### A table of crystals that contain tantalum with their Young's modulus, volume per atom, formation energy and Debye temperature

The table lists 17 crystals that contain tantalum with their Young's modulus, volume per atom, formation energy and Debye temperature. All values were calculated with PET-OMat-S in UPET.

```
crystal            Young's modulus (GPa)  volume per atom (Å³)  formation energy (eV/atom)  elastic Debye temperature (K)
Ta8Ni3Pt (I4_122)                  210.9                  16.2                     -0.2863                          297.7
Ta2Co3Ru3 (Pmmm)                   284.9                  13.5                     -0.1972                          405.9
Ta5Nb5Ge6 (Cm)                     274.0                  16.9                     -0.4133                          404.5
Ta6Si2Ge (P-62m)                   221.5                  16.7                     -0.3664                          326.8
TaW2Mo (Cmm2)                      274.9                  16.5                     -0.0616                          331.8
TaNb2Cr3N6 (P31m)                  109.3                  12.0                     -0.6351                          347.2
TaNb3Si8 (C222)                    299.2                  14.8                     -0.5297                          589.0
TaNbSe8 (P422)                      82.1                  22.9                     -0.5269                          261.9
Ta2B (CdI2 type)                   240.1                  14.6                     -0.3997                          347.1
HfTaSi3Ge (Cm)                     171.5                  16.1                     -0.3722                          360.0
Ta6ZnBeGa2 (Amm2)                  234.4                  16.1                     -0.1646                          344.2
Ta3ZnGa (Cmmm)                     244.2                  16.7                     -0.1024                          346.3
TaIr (P4/mmm)                      265.4                  16.1                     -0.5937                          301.1
TaNb4C5 (C2/m)                     405.9                  11.4                     -0.5490                          623.4
TaAlCoPt (P4mm)                    258.4                  14.1                     -0.6307                          373.1
Hf2TaNbCN3 (P4mm)                  361.7                  11.5                     -1.2360                          497.4
TiTaAl8Co2 (Imm2)                  142.5                  14.6                     -0.2336                          435.4
```

Crystals with a higher Debye temperature tend to have a smaller volume per atom. The rule is not strict. Ta5Nb5Ge6 and Ta6ZnBeGa2 break the pattern. With 404.5 K against 344.2 K, Ta5Nb5Ge6 has the higher Debye temperature. Its volume per atom of 16.9 Å³ is larger than the 16.1 Å³ of Ta6ZnBeGa2.

Take the averages. The 6 crystals that contain niobium come to 453.9 K in Debye temperature, and the rest to 351.8 K. With 347.2 K and 346.3 K, TaNb2Cr3N6 and Ta3ZnGa are nearly level in Debye temperature. In volume per atom they differ clearly: 12.0 Å³ against 16.7 Å³. The highest Debye temperature belongs to TaNb4C5, with 623.4 K. The lowest Debye temperature belongs to TaNbSe8, with 261.9 K.